# Table of minimum direct gaps for crystals of three elements

GPAW was used with LDA to calculate the minimum direct gaps of 14 crystals of three elements. The table gives the results. The structures used here come from an earlier relaxation with r2SCAN. The mean atomic mass was worked out from the formula. The calculations did not produce it.

```
crystal   structure  minimum direct gap (eV)  mean atomic mass (u)
Cd3Te2Se       Imm2                      0.3                   112
Zn3CdO4        Amm2                      0.3                    47
Ga3InN4        P3m1                      0.4                    48
HfPbN2       P4/nmm                      0.7                   103
WMoO6          P4cc                      0.8                    47
Cs2SnBr6      Fm-3m                      1.2                    96
Ba2PbO4        Pbam                      1.6                    78
GaCuO2         R-3m                      1.7                    41
ZnSnO2         Imma                      1.8                    54
LiTaN2         R-3m                      1.9                    54
SiGe3O8        P2/m                      2.1                    31
Hg2ICl         I4mm                      2.4                   141
Cs3InBr6      Fm-3m                      2.6                    99
SiGeO4         P312                      4.3                    27
```

Sorting by the mean atomic mass does not sort the minimum direct gap in any clear way.